**Computed maximum zone-centre phonon frequency without LO shift, Young's modulus and Debye temperature for a set of crystals of space group Imm2**

The entries of the following table give the maximum zone-centre phonon frequency without LO shift, Young's modulus and Debye temperature of 13 crystals of space group Imm2, as computed with SevenNet-0 in SevenNet.

<table>
<tr><th>crystal</th><th>max. phonon at Γ, no LO shift (cm⁻¹)</th><th>Young's modulus (GPa)</th><th>elastic Debye temperature (K)</th></tr>
<tr><td>TaNb3N4</td><td>509.33</td><td>255.3</td><td>467.7</td></tr>
<tr><td>TaVN2</td><td>470.94</td><td>289.0</td><td>490.2</td></tr>
<tr><td>Si2Ge3Sn</td><td>335.87</td><td>50.7</td><td>236.5</td></tr>
<tr><td>YNbO4</td><td>848.71</td><td>44.4</td><td>272.7</td></tr>
<tr><td>Sc2Al2GaP5</td><td>382.06</td><td>47.1</td><td>298.2</td></tr>
<tr><td>ZrHf3N4</td><td>632.28</td><td>285.1</td><td>439.2</td></tr>
<tr><td>TiNbO4</td><td>602.35</td><td>42.2</td><td>281.5</td></tr>
<tr><td>HfTaCrN3</td><td>487.04</td><td>91.8</td><td>253.1</td></tr>
<tr><td>HfTiSiGeO8</td><td>819.77</td><td>290.5</td><td>656.3</td></tr>
<tr><td>Ti2NbSnO8</td><td>653.40</td><td>204.8</td><td>570.1</td></tr>
<tr><td>AlGa2SbAs2</td><td>310.82</td><td>56.4</td><td>240.5</td></tr>
<tr><td>Co3Pd</td><td>257.01</td><td>149.4</td><td>349.0</td></tr>
<tr><td>Mg2Zn3O5</td><td>554.27</td><td>111.5</td><td>445.5</td></tr>
</table>

At 656.3 K, the Debye temperature of HfTiSiGeO8 is highest among these crystals, and at 236.5 K, that of Si2Ge3Sn is lowest. In these crystals, a higher Young's modulus generally goes along with a higher Debye temperature. Comparing Si2Ge3Sn with TiNbO4 shows a departure from the tendency: Si2Ge3Sn has the higher Young's modulus (50.7 GPa versus 42.2 GPa) but the lower Debye temperature (236.5 K versus 281.5 K). Averaged over the 3 crystals that contain titanium, the Debye temperature is 502.6 K, compared with 349.3 K for the others.